Table of distance to the site's neighbours, change in volume per atom and substitution energy for gallium-doped crystals

The following table gives distance to the site's neighbours, change in volume per atom and substitution energy for 7 gallium-doped crystals. Each value is a calculated one. The method is LDA, and the program is CP2K.

| crystal | crystal structure | defect | mean distance to neighbours (Å) | change in volume (%) | substitution energy (eV) |
|---|---|---|---|---|---|
| NaAlSi | P4/nmm | Ga-doped, cell of 24 atoms | 2.5986 | -0.137 | 0.023 |
| Ge | diamond | Ga-doped, cell of 32 atoms | 2.3996 | 0.137 | 0.139 |
| Cu2HgGeS4 | Pmn2_1 | Ga-doped, cell of 32 atoms | 2.2669 | 0.113 | -0.659 |
| Sn2SeS3 | P3m1 | Ga-doped, +1% biaxial strain in the (0001) plane, cell of 24 atoms | 2.5099 | -3.428 | 0.420 |
| Ge2As2Te5 | P-3m1 | Ga-doped, cell of 36 atoms | 2.9100 | -1.012 | -0.346 |
| Si5Ge3 | P3m1 | Ga-doped, cell of 32 atoms | 2.3843 | 0.305 | 0.253 |
| Si7Ge6C | R3 | Ga-doped, cell of 28 atoms | 2.3784 | 0.420 | 0.517 |

The smallest change in volume per atom belongs to Ga-doped Sn2SeS3 (-3.428 %). The largest belongs to Ga-doped Si7Ge6C (0.420 %). There is an inverse trend between the change in volume per atom and the distance to the site's neighbours. Crystals with a larger change in volume per atom mostly show a smaller distance to the site's neighbours.

Ga-doped Si5Ge3 and Ga-doped Cu2HgGeS4 break the pattern. The change in volume per atom is 0.305 % for Ga-doped Si5Ge3 and 0.113 % for Ga-doped Cu2HgGeS4. The distance to the site's neighbours is 2.3843 Å for Ga-doped Si5Ge3 and 2.2669 Å for Ga-doped Cu2HgGeS4, so that of Ga-doped Si5Ge3 is larger. Crystals that contain silicon number 3. On average their change in volume per atom is 0.196 %, against -1.047 % for the others.

Defects here are neutral. Their energies refer to the pure elements as the source and sink of atoms.